Here we collect the band gap and mean nearest-neighbour distance of 11 films that contain indium. Every value was calculated with PBEsol, using GPAW.

```
crystal          crystal structure                     film  band gap (eV)  mean nearest-neighbour distance (Å)
In2CS(11-20)                  P3m1                    5.7 Å           0.20                                2.235
AlInP2(100)                  P-4m2                    6.0 Å           0.35                                2.425
LiInAsCl(11-20)                R3m                    8.4 Å           1.57                                2.456
GaInAs2(11-20)                P3m1                    6.2 Å           0.83                                2.496
GaIn2Sb3(100)                 Imm2                    4.5 Å           1.01                                2.673
GaInSb2(11-20)                P3m1                   11.1 Å           0.80                                2.681
In4CuAg(100)                  I422                   13.5 Å           0.00                                2.732
InAu(110)                        –  10 Å, Au at the surface           0.00                                2.739
In4Au3Sn8(001)                   –  10 Å, In at the surface           0.00                                2.745
ScInAu2(110)                     –   7 Å, Au at the surface           0.00                                2.866
NaInPtPb(110)                F-43m                    7.3 Å           0.00                                2.908
```

The mean nearest-neighbour distance ranges from 2.235 Å for In2CS(11-20) up to 2.908 Å for NaInPtPb(110). If you sort the crystals by band gap, the mean nearest-neighbour distance generally falls as you go, if not at every single step. Not all crystals follow this pattern. The band gap is larger for GaIn2Sb3(100) (1.01 eV) than for In2CS(11-20) (0.20 eV), whereas the mean nearest-neighbour distance of GaIn2Sb3(100) (2.673 Å) is larger than that of In2CS(11-20) (2.235 Å).